For 14 point defects in crystals that contain zinc, the gap between filled and empty levels and defect formation energy were calculated at the PBE level using CP2K 2026.2. The results are collected in the following table.

```
crystal        crystal structure                                                                defect  gap between filled and empty levels (eV)  defect formation energy (eV)
Mg3ZnO4                     R-3m                                   Mg-on-Zn antisite, cell of 32 atoms                                      3.19                          −2.6
Zn2CdS3                     P3m1                             S vacancy (site 4 of 6), cell of 35 atoms                                      1.53                           2.0
ZnCd2TeSeS                  Pmm2                     Zn-on-Cd antisite (site 1 of 4), cell of 24 atoms                                      0.41                          −0.1
Zn2SeS                      P3m1  Se vacancy, −3% biaxial strain in the (0001) plane, cell of 35 atoms                                      1.76                           2.4
Mg3Zn2O5                    C2/m                   O vacancy (next to 2 Mg and 4 Zn), cell of 29 atoms                                      1.87                           4.7
CsLaZnTe3                   Cmcm                                   Te-on-Zn antisite, cell of 36 atoms                                      0.72                           2.1
ZnGa4HgS8                     C2                             S vacancy (site 1 of 4), cell of 27 atoms                                      1.75                           2.6
Mg2ZnCdO4                 P4/mmm                   O vacancy (next to 2 Cd and 4 Mg), cell of 31 atoms                                      1.19                           4.0
ZnGa2Te4                     I-4                                   Te-on-Zn antisite, cell of 35 atoms                                      0.53                           2.4
Y3ZnTlP4                   P-43m                                          Zn vacancy, cell of 35 atoms                                      0.00                           2.8
Li2ZnSeO                  P4/mmm                                   Se-on-Zn antisite, cell of 40 atoms                                      0.02                           2.6
Zn5TeSeS3                    R3m                      Te-on-S antisite (site 2 of 3), cell of 30 atoms                                      0.35                           1.0
MgZn2CdTe2Se2               Cmm2                                   Mg-on-Zn antisite, cell of 32 atoms                                      0.91                          −0.8
HfZn2SnO6                     R3                     Sn-on-Zn antisite (site 2 of 2), cell of 40 atoms                                      1.36                           2.1
```

Plotting the gap between filled and empty levels against the defect formation energy for these entries gives no recognizable trend. For the 4 entries that contain magnesium, the gap between filled and empty levels averages 1.79 eV. For all other entries it averages 0.84 eV. The gap between filled and empty levels is largest for the Mg-on-Zn antisite in Mg3ZnO4 and smallest for the Zn vacancy in Y3ZnTlP4, at 3.19 eV and 0.00 eV respectively.